The table below lists the maximum zone-centre phonon frequency without LO shift and volume per atom I have calculated so far for 9 crystals of two elements, using Vashishta in LAMMPS.

| crystal | structure | max. phonon at Γ, no LO shift (cm⁻¹) | volume per atom (Å³) |
|---|---|---|---|
| SiC | zinc blende | 892 | 10.3 |
| SiC | P6_3mc | 1047 | 10.3 |
| SiC | wurtzite | 1009 | 10.2 |
| InP | zinc blende | 320 | 25.3 |
| SiC | P3m1 | 1029 | 10.3 |
| SiO2 | P6_422 | 592 | 13.3 |
| SiO2 | P6_222 | 592 | 13.3 |
| SiO2 | Fd-3m | 559 | 17.3 |
| InP | wurtzite | 358 | 25.8 |

On the whole, a smaller volume per atom is mostly found in the crystals whose maximum zone-centre phonon frequency without LO shift is higher. The trend fails for SiC (P6_3mc) and SiC (wurtzite). SiC (P6_3mc) leads in maximum zone-centre phonon frequency without LO shift, 1047 cm⁻¹ to 1009 cm⁻¹, and yet its volume per atom of 10.3 Å³ is larger than the 10.2 Å³ of SiC (wurtzite). I find the largest volume per atom for InP (wurtzite), at 25.8 Å³, and the smallest volume per atom for SiC (wurtzite), at 10.2 Å³.